Below, 9 films with (111) faces with their mean nearest-neighbour distance, surface energy and work function, each value calculated at the PBE level in Quantum ESPRESSO.

| crystal | crystal structure | film | mean nearest-neighbour distance (Å) | surface energy (J/m²) | work function (eV) |
|---|---|---|---|---|---|
| Pt(111) | fcc | 11.5 Å | 2.79 | 1.568 | 5.70 |
| Pd(111) | fcc | 4.5 Å | 2.79 | 1.370 | 5.26 |
| Co3W(111) | Cu3Au type | 6.2 Å | 2.50 | 2.712 | 5.13 |
| FeNi3(111) | Cu3Au type | 10.2 Å | 2.47 | 2.023 | 5.05 |
| Cu3Pt(111) | Cu3Au type | 8.6 Å | 2.60 | 1.410 | 4.97 |
| Fe3Pt(111) | Cu3Au type | 4.3 Å | 2.60 | 1.902 | 4.76 |
| Ag3Au(111) | Cu3Au type | 7.2 Å | 2.92 | 0.790 | 4.69 |
| In(111) | bcc | 8.8 Å | 3.24 | 0.338 | 3.83 |
| La3Ga(111) | Cu3Au type | 8.6 Å | 3.31 | 0.733 | 2.99 |

The surface energy of Co3W(111) is the highest in the set (2.712 J/m²), and that of In(111) is the lowest (0.338 J/m²). In most cases, the crystal with the higher surface energy has the smaller mean nearest-neighbour distance. Compare Pt(111) with Cu3Pt(111): surface energy 1.568 J/m² against 1.410 J/m², so Pt(111) has the higher surface energy. Its mean nearest-neighbour distance, 2.79 Å, is still larger than the 2.60 Å of Cu3Pt(111).